Below are the density of states near the Fermi level and substitution energy of 10 point defects in crystals that contain silver. None of these numbers comes from experiment. They were all calculated in VASP 6.6.1 at the r2SCAN level.

| crystal | crystal structure | defect | DOS within 0.4 eV of the Fermi level (states/eV per atom) | substitution energy (eV) |
|---|---|---|---|---|
| Ag5Pb2O6 | P-31m | C-doped, cell of 26 atoms | 0.172 | 5.0 |
| Na3In2Ag | Fd-3m | Cd-doped, cell of 24 atoms | 0.334 | 0.0 |
| Al4Ag3 | I4/mmm | Cu-doped, cell of 35 atoms | 0.286 | 0.4 |
| Ag4TeSe5 | I4/m | Cl-doped, cell of 30 atoms | 0.430 | -1.0 |
| TiAg | P4/nmm | In-doped, cell of 32 atoms | 0.559 | -0.2 |
| Ag | hcp | Co-doped, cell of 36 atoms | 0.371 | 1.7 |
| AgInTe2 | R-3m | Zn-doped, cell of 28 atoms | 0.454 | 0.7 |
| AgPt3 | Cu3Au type | Ti-doped, cell of 32 atoms | 0.805 | -4.0 |
| ZrAg | P4/nmm | Pd-doped, cell of 32 atoms | 0.520 | -1.1 |
| AlAg | Pm | Zn-doped, cell of 32 atoms | 0.281 | 0.1 |

Now compare density of states near the Fermi level and substitution energy. Crystals with a higher density of states near the Fermi level mostly have a lower substitution energy. This is a tendency, not a strict rule. Here is a case that breaks the rule. Co-doped Ag has a density of states near the Fermi level of 0.371 states/eV per atom, Zn-doped AlAg one of 0.281 states/eV per atom. So the density of states near the Fermi level is higher for Co-doped Ag. Its substitution energy is 1.7 eV, though, and that is higher than 0.1 eV for Zn-doped AlAg. For C-doped Ag5Pb2O6 the substitution energy is 5.0 eV. No crystal in the table goes above that. For Ti-doped AgPt3 it is -4.0 eV, and none goes below.